## Maximum atomic spin moment and density of states near the Fermi level for a set of point defects in crystals that contain vanadium

Below are calculated values of the maximum atomic spin moment and density of states near the Fermi level for 7 point defects in crystals that contain vanadium. The method is PBE, and the program is CP2K. The geometry of each crystal was relaxed beforehand, using PBEsol.

```
crystal,crystal structure,defect,max. spin moment of an atom (μB),DOS within 0.4 eV of the Fermi level (states/eV per atom)
Ti2VPt,Heusler,"Pt vacancy, cell of 31 atoms",2.11,0.94
ScV2BrN2,P-6m2,"N vacancy, cell of 23 atoms",0.00,0.73
NbVC2,P-6m2,"Nb vacancy, cell of 35 atoms",0.38,0.66
VMnCS,P3m1,25% N,2.54,0.61
Ca3VAs2C,P-6m2,"Lu-doped, cell of 28 atoms",2.26,0.59
Zr3Hf2VN6,C2,"Zr vacancy (site 1 of 3), cell of 35 atoms",1.72,0.30
Nb4VS8,P6_3/mmc,"S interstitial, cell of 27 atoms",1.96,0.24
```

At the top of the range in maximum atomic spin moment stands VMnCS with 25% N, with 2.54 μB. At the bottom stands the N vacancy in ScV2BrN2, with 0.00 μB. No clear link between the density of states near the Fermi level and the maximum atomic spin moment can be seen here.